**The minimum optical phonon frequency and band gap of crystals of space group I-42m**

We calculated the minimum optical phonon frequency and band gap of 13 crystals of space group I-42m. The calculations used PBEsol and were run in SIESTA.

| crystal | min. optical phonon at Γ (cm⁻¹) | band gap (eV) |
|---|---|---|
| CdCu2SnTe4 | 40 | 0.0 |
| NaMg2AlTe4 | 37 | 2.2 |
| Li3NbO4 | 239 | 5.2 |
| CdAg2SiS4 | 29 | 1.1 |
| CdCu2SnSe4 | 41 | 0.0 |
| CdCu2SiTe4 | 36 | 0.3 |
| Li2CdGeTe4 | 23 | 0.7 |
| CdAu2SiS4 | -33 | 0.3 |
| Li3PO4 | 222 | 5.8 |
| LiMg2AlSe4 | 74 | 2.8 |
| Li3BiO4 | 180 | 1.3 |
| GaIn3Se4 | -27 | 0.0 |
| Li3PS4 | 81 | 2.8 |

In general, a higher minimum optical phonon frequency goes with a larger band gap. CdCu2SnTe4 and Li2CdGeTe4 go against this. CdCu2SnTe4 has a higher minimum optical phonon frequency (40 cm⁻¹ against 23 cm⁻¹), yet its band gap is smaller (0.0 eV against 0.7 eV). CdCu2SnSe4 and CdAg2SiS4 form one more exception. The minimum optical phonon frequency is higher for CdCu2SnSe4 (41 cm⁻¹) than for CdAg2SiS4 (29 cm⁻¹). The band gap, however, is smaller for CdCu2SnSe4. It is 0.0 eV, compared with 1.1 eV for CdAg2SiS4. At the top of the range in minimum optical phonon frequency is Li3NbO4, with 239 cm⁻¹. At the bottom is CdAu2SiS4, with -33 cm⁻¹. The mean minimum optical phonon frequency is 214 cm⁻¹ for the 3 crystals that contain oxygen, and 30 cm⁻¹ for the others. A negative phonon frequency in the table is an imaginary one. It indicates that the crystal is not stable in the structure given.